### Computed effective hole mass and formation energy of crystals that contain tellurium

This log entry collects the effective hole mass and formation energy of 10 crystals that contain tellurium, calculated at the RPBE level in SIESTA 5.4.2.

| crystal | hole mass (mₑ) | formation energy (eV/atom) |
|---|---|---|
| Cs6TeSF2 (Fm-3m) | 1.217 | −1.834 |
| CdPbTeSe (P3m1) | 0.576 | −0.477 |
| Mg4TeSe3 (R3m) | 0.534 | −1.154 |
| Mg5TeSe2S2 (R3m) | 0.511 | −1.210 |
| Sc2GeTe4 (Cccm) | 0.496 | −0.807 |
| Cd3Pb3Te3SeS2 (Cm) | 0.481 | −0.431 |
| Cd3Pb3Te3Se2S (Cm) | 0.473 | −0.439 |
| ZnBe3TeSe2S (Cm) | 0.363 | −0.549 |
| ZnBe3Te3S (R3m) | 0.311 | −0.344 |
| Cd6HgTe7 (R3m) | 0.129 | −0.440 |

Of all entries, ZnBe3Te3S comes out with the highest formation energy (−0.344 eV/atom) and Cs6TeSF2 with the lowest formation energy (−1.834 eV/atom). There is a general tendency for a larger effective hole mass to come with a lower formation energy. Not every pair follows the tendency. The effective hole mass of CdPbTeSe is larger than that of Mg5TeSe2S2 (0.576 mₑ versus 0.511 mₑ), while its formation energy of −0.477 eV/atom is higher than the −1.210 eV/atom of Mg5TeSe2S2. One more exception: Cd3Pb3Te3SeS2 has a larger effective hole mass than ZnBe3TeSe2S (0.481 mₑ against 0.363 mₑ), and yet its formation energy of −0.431 eV/atom is higher than ZnBe3TeSe2S's −0.549 eV/atom. Those that contain cadmium, 4 in number, average a formation energy of −0.447 eV/atom. For the other crystals the mean is −0.983 eV/atom.